# Substitution energy and maximum atomic spin moment of point defects in crystals that contain calcium

In this section I turn to 17 point defects in crystals that contain calcium. Their substitution energy and maximum atomic spin moment, as listed below, come from calculations with r2SCAN that I carried out in VASP.

```
crystal,crystal structure,defect,substitution energy (eV),max. spin moment of an atom (μB)
Ca2Nb2O7,Fd-3m,"Sn-doped, cell of 44 atoms",5.2,0.210
CaMgF4,I4_1md,"Cu-doped, cell of 24 atoms",7.1,0.794
CaWO4,I4_1/a,"Bi-doped, cell of 48 atoms",6.9,0.295
CaSeO4,I4_1/a,"H-doped, cell of 24 atoms",3.4,0.250
CaFe2Si4O12,C2,"N-doped, cell of 38 atoms",4.7,4.184
Ca2Br3Cl,Pm,"Ag-doped, cell of 24 atoms",6.5,0.323
SrCaO2,R-3m,"P-doped, cell of 28 atoms",6.8,0.338
CaCdC2O6,R-3,"Ag-doped, cell of 40 atoms",7.9,0.403
CaMoO4,I4_1/a,"Ta-doped, cell of 48 atoms",0.1,0.131
CaNi4O8,R-3m,"S-doped, cell of 26 atoms",1.2,1.656
CaCN2,R-3m,"Ga-doped, cell of 32 atoms",4.5,0.215
Ca3CdO4,Cmmm,"P-doped, cell of 32 atoms",7.2,0.345
CaAl2O4,P2_1/m,"Sc-doped, cell of 28 atoms",1.6,0.698
CaF2,fluorite,"Mn-doped, cell of 24 atoms",4.2,4.655
CaTiO3,Pnma,"V-doped, cell of 40 atoms",2.3,0.918
CaGa2O4,spinel,"Na-doped, cell of 28 atoms",4.7,0.188
CaC2,C2/m,"B-doped, cell of 24 atoms",2.6,0.362
```

I can see no clear relation between substitution energy and maximum atomic spin moment in this table. Each defect is taken as neutral, and atoms are exchanged with the pure elements when computing its energy.